Poisson's ratio, density and Young's modulus of crystals that contain tellurium

VASP 6.6.1 calculations with PBE gave the Poisson's ratio, density and Young's modulus of the 9 crystals that contain tellurium in the table.

| crystal | structure | Poisson's ratio | density (g/cm³) | Young's modulus (GPa) |
|---|---|---|---|---|
| Sc3CuTe2S3 | P-62m | 0.4512 | 3.054 | 11.9 |
| Y2Te2Se | P-6m2 | 0.3621 | 4.711 | 36.8 |
| Hg4TeSeS2 | P3m1 | 0.3595 | 7.336 | 35.6 |
| MgCd3Te2Se2 | P3m1 | 0.3431 | 4.944 | 36.7 |
| MgTe2 | Pa-3 | 0.2584 | 5.176 | 55.0 |
| HfSnTe2Se2 | C2 | 0.2466 | 5.120 | 12.2 |
| GeTe | NiAs type | 0.2458 | 5.993 | 71.5 |
| FeTeS | P2_1/c | 0.2391 | 6.895 | 173.7 |
| ZrSnTe | P4/nmm | 0.2356 | 7.561 | 131.9 |

On the whole, the Poisson's ratio is lower for crystals whose density is higher. An exception: Hg4TeSeS2 has a higher density than HfSnTe2Se2 (7.336 g/cm³ against 5.120 g/cm³), yet its Poisson's ratio is higher (0.3595 against 0.2466). The highest density belongs to ZrSnTe, at 7.561 g/cm³, and the lowest density to Sc3CuTe2S3, at 3.054 g/cm³.